Table of band gaps for crystals that contain bromine

The following table contains the band gaps of 7 crystals that contain bromine. These values were obtained by calculation with WC, run in Quantum ESPRESSO 7.5. These calculations were based on structures that had earlier been relaxed with PBEsol. The mean atomic mass did not come from the calculations. It was obtained directly from the formula of each crystal.

```
crystal               band gap (eV)  mean atomic mass (u)
Li3BrCl2 (Immm)                5.37                 28.60
Na3Li3Br2Cl4 (C2/m)            4.79                 32.62
La2Br3Cl3 (Pm)                 3.35                 77.99
BaPbBr6 (R-3m)                 0.00                102.99
CsKAgBiI2Br4 (I-4m2)           0.79                106.23
TlSbPBr (R3m)                  0.00                109.25
TlPbBrCl2 (Pmma)               1.99                112.48
```

- For the 4 crystals in the table that contain chlorine, the band gap averaged 3.88 eV. The remaining crystals averaged 0.26 eV.
- The table showed a tendency for the mean atomic mass to be lower in crystals where the band gap was larger.
- This tendency did not hold for TlPbBrCl2 and BaPbBr6. Although TlPbBrCl2 had the larger band gap (1.99 eV against 0.00 eV), its mean atomic mass of 112.48 u was higher than the 102.99 u of BaPbBr6.

Calculations at the WC level usually yield smaller band gaps than experiment. The calculations said nothing about whether all of these crystals could be made. Several of them had only been proposed on paper.